Point defects in crystals that contain oxygen: maximum shift of a host atom, defect formation energy, outward shift of the neighbours and maximum atomic spin moment

Calculation setup: PBE, code VASP 6.6.1. The table gives maximum shift of a host atom, defect formation energy, outward shift of the neighbours and maximum atomic spin moment for 10 point defects in crystals that contain oxygen.

| crystal | crystal structure | defect | max. shift of a host atom (Å) | defect formation energy (eV) | mean outward shift of neighbours (Å) | max. spin moment of an atom (μB) |
|---|---|---|---|---|---|---|
| MgGa2O4 | spinel | Mg-on-Ga antisite, cell of 28 atoms | 0.073 | 0.49 | 0.06 | 0.1 |
| MgO | wurtzite | Mg vacancy, +2.25% biaxial strain in the (0001) plane, cell of 35 atoms | 0.236 | 3.09 | 0.20 | 0.4 |
| TiVO4 | Cmmm | O vacancy (next to 1 Ti and 2 V), cell of 23 atoms | 0.409 | 3.24 | 0.34 | 1.3 |
| Cd3SiO5 | P4/nmm | Cd vacancy (5-fold site), cell of 35 atoms | 0.268 | 4.92 | 0.09 | 0.5 |
| ScFe2BiO6 | R3 | Bi-on-Sc antisite, cell of 40 atoms | 0.284 | 5.79 | 0.15 | 3.7 |
| Sr2TiO4 | Fmmm | Sr vacancy, −2% biaxial strain in the (110) plane, cell of 34 atoms | 0.241 | 7.83 | 0.12 | 0.2 |
| GaCuW2O8 | P2 | Cu-on-W antisite (6-fold site), cell of 24 atoms | 0.203 | 8.03 | 0.10 | 0.7 |
| ScAlCu2O4 | P-3m1 | Sc vacancy, cell of 31 atoms | 0.142 | 10.24 | 0.14 | 0.2 |
| GeSnO4 | Cmmm | Ge vacancy, cell of 23 atoms | 0.260 | 10.92 | 0.16 | 0.5 |
| ZrCd2O4 | spinel | Zr vacancy, cell of 27 atoms | 0.355 | 14.37 | 0.34 | 0.6 |

Maximum atomic spin moment ranges from 0.1 μB for the Mg-on-Ga antisite in MgGa2O4 to 3.7 μB for the Bi-on-Sc antisite in ScFe2BiO6. In most cases, the crystal with the larger maximum shift of a host atom also has the larger maximum atomic spin moment. The Cd vacancy in Cd3SiO5 and the Cu-on-W antisite in GaCuW2O8 do not fit the tendency. The maximum shift of a host atom of the Cd vacancy in Cd3SiO5 is larger (0.268 Å against 0.203 Å), while its maximum atomic spin moment is smaller (0.5 μB against 0.7 μB). For the defects: neutral charge state, with the pure elements as the reservoir for exchanged atoms.